### Tabulated ionisation energy, electron affinity and band gap for films that contain antimony

For 11 films that contain antimony, the ionisation energy, electron affinity and band gap were computed with VASP using LAK. The values are collected in the table below. Geometries were taken from an earlier relaxation with PBEsol.

```
crystal            crystal structure                    film  ionisation energy (eV)  electron affinity (eV)  band gap (eV)
Ge2Sb2Te5(100)                   P-1                  10.2 Å                    4.39                   4.185           0.20
BiSb(11-20)                      R3m                   8.9 Å                    4.34                   4.128           0.21
Ga2InSb2P(010)                  Imm2                   8.6 Å                    4.56                   4.105           0.45
B3BiSbAs(11-20)                 P3m1                   7.3 Å                    4.75                   4.243           0.51
In2SbP(110)                        –  8 Å, Sb at the surface                    4.36                   3.565           0.79
Al2Ga3Sb5(11-20)                 R3m                   8.7 Å                    4.80                   3.887           0.92
In3Sb2As(100)                  I-4m2                   4.5 Å                    4.90                   3.731           1.17
GaIn4SbAs4(11-20)                R3m                   8.6 Å                    5.08                   3.757           1.32
AlSb(10-10)                 wurtzite                  15.0 Å                    4.97                   3.633           1.34
AlGaSbAs(11-20)                 P3m1                   8.3 Å                    5.16                   3.800           1.36
Al2GaInSb4(010)                   Cm                   4.4 Å                    5.07                   3.592           1.48
```

The table shows a general tendency for the electron affinity to decrease with increasing band gap, even if individual crystals depart from it. A comparison of AlGaSbAs(11-20) with In2SbP(110) runs the other way. With 1.36 eV against 0.79 eV, the band gap of AlGaSbAs(11-20) is larger, while its electron affinity, 3.800 eV against 3.565 eV, is larger.